Net spin moment per atom and volume per atom of crystals of four elements: calculated values

The following table holds the net spin moment per atom and volume per atom of 11 crystals of four elements. The values come from calculations in VASP 6.6.1 with PBEsol.

| crystal | structure | net moment per atom (μB) | volume per atom (Å³) |
|---|---|---|---|
| MgCr4CdSe8 | F-43m | 0.9 | 21.6 |
| CaNd2FeO6 | R-3 | 0.8 | 12.4 |
| La2MnSiO6 | P4/mmm | 0.3 | 11.0 |
| Ba2SrRuO6 | R-3 | 0.2 | 15.2 |
| ZrTi3CrN5 | Cm | 0.2 | 9.7 |
| HfTiTa2O8 | Cmm2 | 0.1 | 11.7 |
| Mg14FeCuO16 | P4/mmm | 0.1 | 9.4 |
| Sr4IrRuO8 | C2/m | 0.1 | 13.5 |
| Ti2TaNbO8 | C2/m | 0.1 | 11.1 |
| SrCoNO2 | P4/mmm | 0.1 | 11.0 |
| Cs6ZnCuCl10 | I-42m | 0.1 | 33.1 |

The table shows no clear relation between the volume per atom and the net spin moment per atom. Cs6ZnCuCl10 shows the largest volume per atom in the table, 33.1 Å³. The smallest volume per atom, 9.4 Å³, belongs to Mg14FeCuO16.